**Crystals of space group R-3m: volume per atom, elastic constant C44 and bulk modulus**

This table covers 17 crystals of space group R-3m. Listed are volume per atom, elastic constant C44 and bulk modulus, calculated at the MACE-MPA-0 level with MACE 0.3.16.

| crystal | volume per atom (Å³) | C44 (GPa) | bulk modulus (GPa) |
|---|---|---|---|
| Na2Li4InSb | 21.0 | 17 | 26 |
| Al4Ge | 25.2 | 17 | 48 |
| BaAu4As2 | 22.7 | 5 | 54 |
| Si3C | 15.0 | 22 | 89 |
| InAuO2 | 15.6 | 28 | 108 |
| Al2Cu3Ag3 | 14.9 | 21 | 109 |
| Li2ScTaCo4 | 13.0 | 46 | 133 |
| Li2ScTaRh4 | 14.6 | 49 | 142 |
| Fe3Pd2 | 13.8 | 44 | 149 |
| Co2Cu3 | 11.5 | 57 | 157 |
| Li2ScTaIr4 | 14.7 | 70 | 179 |
| Ti4FeCoIr2 | 14.3 | 52 | 182 |
| GaInN2 | 11.3 | 93 | 185 |
| Nb2FePt3 | 16.0 | 97 | 211 |
| ScNbC2 | 12.0 | 145 | 218 |
| Al2FeCo4W | 12.1 | 57 | 238 |
| Hf5CN4 | 11.8 | 161 | 274 |

- Elastic constant C44 generally follows bulk modulus: crystals whose bulk modulus is higher mostly have a higher elastic constant C44.
- Al2FeCo4W and GaInN2 run against this tendency. Al2FeCo4W has the higher bulk modulus, 238 GPa against 185 GPa, yet its elastic constant C44 is lower: 57 GPa against 93 GPa.
- Replacing one element by the next heavier one in its group raises elastic constant C44 each time: Li2ScTaCo4 46 GPa, Li2ScTaRh4 49 GPa, Li2ScTaIr4 70 GPa.
- Mean elastic constant C44 is 109 GPa for the 3 crystals that contain carbon and 47 GPa for the rest.
- Values of elastic constant C44 range from 5 GPa for BaAu4As2 to 161 GPa for Hf5CN4.